# Results for crystals that contain nickel, volumes per atom

Below, the volumes per atom of 7 crystals that contain nickel are shown. These values were obtained from HSE06 calculations in the unnamed plane-wave code. No calculation gives the mean atomic mass. It is read from the formula.

| crystal | structure | volume per atom (Å³) | mean atomic mass (u) |
|---|---|---|---|
| NiSn | NiAs type | 16.897 | 88.7 |
| CoNi2RuSi8 | R-3m | 13.155 | 41.8 |
| AlNiCu | Imma | 12.494 | 49.7 |
| InNi3N | Pm-3m | 11.231 | 61.0 |
| TaNi2Si2 | I4/mmm | 12.601 | 70.9 |
| ZrNi2Si2 | I4/mmm | 13.498 | 53.0 |
| NbNi2Si2 | I4/mmm | 12.658 | 53.3 |

In this table, no clear relation is seen between mean atomic mass and volume per atom. The volume per atom ranges from 11.231 Å³ for InNi3N to 16.897 Å³ for NiSn.